## The densities of states at the Fermi level of crystals that contain germanium

The following table summarises calculated densities of states at the Fermi level for 15 crystals that contain germanium, obtained with PBEsol in Quantum ESPRESSO. Unlike the other columns, the mean atomic mass does not come from the calculations. It is fixed by the formula of each crystal.

| crystal | structure | DOS at the Fermi level (states/eV per atom) | mean atomic mass (u) |
|---|---|---|---|
| NiPtSiGe | Pmn2_1 | 0.28 | 89 |
| GeSn2C | R3m | 0.18 | 81 |
| ZrTiGe2 | P-6m2 | 0.88 | 71 |
| SiGe2Pb | P3m1 | 0.15 | 95 |
| TiGe2 | Immm | 0.57 | 64 |
| GePb2C | R3m | 0.26 | 125 |
| SiGe | NiAs type | 0.35 | 50 |
| GeO2 | fluorite | 0.03 | 35 |
| Ni3PdGe4 | Pm | 0.28 | 72 |
| CoPdGe2 | Pmm2 | 0.63 | 78 |
| CdGeN2 | P3m1 | 0.12 | 53 |
| TiNbGe2 | Amm2 | 0.46 | 72 |
| NiPtSiGe | P2_1 | 0.39 | 89 |
| TiTaGe2 | Amm2 | 0.44 | 94 |
| Si2GeC | R3m | 0.22 | 35 |

Within this set, the density of states at the Fermi level of a crystal gives little indication of its mean atomic mass. The density of states at the Fermi level ranges from 0.03 states/eV per atom for GeO2 to 0.88 states/eV per atom for ZrTiGe2.